For 10 crystals of space group R3m that contain phosphorus I calculated the Poisson's ratio, transverse speed of sound, shear modulus and volume per atom with PET-OMat-S, running the calculations in UPET 0.3.1. The table lists the results.

| crystal | Poisson's ratio | transverse speed of sound (km/s) | shear modulus (GPa) | volume per atom (Å³) |
|---|---|---|---|---|
| ZnPtP2 | 0.45 | 1.2 | 9.5 | 19.732 |
| AlIn6Sb4P3 | 0.29 | 2.1 | 22.0 | 31.167 |
| In7As3P4 | 0.27 | 2.4 | 28.9 | 27.793 |
| AlIn4As3P2 | 0.27 | 2.5 | 29.2 | 27.080 |
| Al4As2PN | 0.33 | 3.1 | 31.4 | 19.352 |
| Al4SbAsP2 | 0.27 | 3.4 | 36.2 | 23.616 |
| Al7As3P4 | 0.26 | 3.9 | 43.3 | 21.970 |
| Al3GaInP5 | 0.26 | 3.7 | 43.6 | 21.915 |
| Ga7As3P4 | 0.23 | 3.1 | 43.6 | 22.084 |
| InBP2 | 0.27 | 3.2 | 44.0 | 18.285 |

In this table Al7As3P4 reaches the highest transverse speed of sound, 3.9 km/s, while ZnPtP2 has the lowest transverse speed of sound, 1.2 km/s. Crystals with a higher shear modulus mostly have a higher transverse speed of sound as well. Against this tendency, the transverse speed of sound of InBP2 (3.2 km/s) is lower than that of Al7As3P4 (3.9 km/s), although InBP2 has a higher shear modulus (44.0 GPa against 43.3 GPa). Ga7As3P4 is a further exception when compared with Al4SbAsP2. Its shear modulus of 43.6 GPa is higher than the 36.2 GPa of Al4SbAsP2, and still its transverse speed of sound of 3.1 km/s is lower than the 3.4 km/s of Al4SbAsP2. I see a steady fall of the transverse speed of sound along Al7As3P4 3.9 km/s, Ga7As3P4 3.1 km/s, In7As3P4 2.4 km/s, where a single element moves down a group.